Comparing crystals that contain scandium by volume per atom and minimum optical phonon frequency

Using PET-MAD-S 1.6 in UPET 0.3.1, we calculated the volume per atom and minimum optical phonon frequency of 9 crystals that contain scandium, and the results are collected in the table below. The mean atomic mass is given by the formula of each crystal, not by the calculations.

| crystal | volume per atom (Å³) | mean atomic mass (u) | min. optical phonon at Γ (cm⁻¹) |
|---|---|---|---|
| ScGaAu (P6_3mc) | 18.46 | 103.9 | 72.54 |
| LaSc2S4I (P4/mmm) | 31.01 | 60.5 | -33.09 |
| ScInN2 (R3m) | 15.08 | 46.9 | 108.34 |
| Sc2Ga3InN6 (Amm2) | 10.65 | 41.5 | -113.64 |
| Y2Sc4InN7 (R3m) | 12.40 | 40.8 | 76.60 |
| ScCuNF (P3m1) | 14.48 | 35.4 | -122.86 |
| Sc3AlGa2N6 (P3m1) | 12.70 | 32.1 | 65.19 |
| ScTiN2 (Pmmn) | 10.36 | 30.2 | 213.97 |
| Sc4BN5 (C2/m) | 10.41 | 26.1 | -611.12 |

LaSc2S4I has the largest volume per atom in the table, 31.01 Å³, and ScTiN2 the smallest volume per atom, 10.36 Å³. Where the volume per atom is larger, the mean atomic mass is usually higher as well. The comparison of ScCuNF with Sc2Ga3InN6 goes against the trend. With 14.48 Å³ to 10.65 Å³, ScCuNF has the larger volume per atom, but with 35.4 u to 41.5 u, its mean atomic mass is the lower of the two. In the table of phonon frequencies, a negative value stands for an imaginary frequency, which means the structure is not stable in this form. These results do not reveal whether each crystal can be produced in practice. A few of them exist only on paper.